## Survey of density, lattice parameter a and Fermi velocity in crystals of the WC type

This table collects the density, lattice parameter a and Fermi velocity of 8 crystals of the WC type. The values come from PBEsol calculations carried out in SIESTA. The mean atomic mass follows directly from each formula and is not a calculated quantity.

```
crystal  density (g/cm³)   a (Å)  mean atomic mass (u)  mean Fermi velocity (×10⁵ m/s)
AlP                  2.9  3.5435                  29.0                           11.29
InP                  5.6  3.8114                  72.9                            8.83
GeTe                 6.3  3.9459                 100.1                            7.99
InCu                 8.6  3.0995                  89.2                           10.42
FeCu                 8.8  2.4741                  59.7                            3.86
CoAg                10.0  2.6719                  83.4                            2.91
CdPb                10.1  3.3883                 159.8                           12.42
NiPd                10.8  2.6519                  82.6                            2.18
```

At the two ends of the range in lattice parameter a stand GeTe, with 3.9459 Å, and FeCu, with 2.4741 Å. The lattice parameter a and the density broadly move in opposite directions across the table.

The trend does not hold for GeTe against AlP. Although GeTe has a larger lattice parameter a, 3.9459 Å compared with 3.5435 Å, its density of 6.3 g/cm³ is higher than the 2.9 g/cm³ of AlP. The same holds for CdPb relative to FeCu. At 3.3883 Å, its lattice parameter a is larger than the 2.4741 Å of FeCu, yet its density, 10.1 g/cm³, is higher than the 8.8 g/cm³ of FeCu.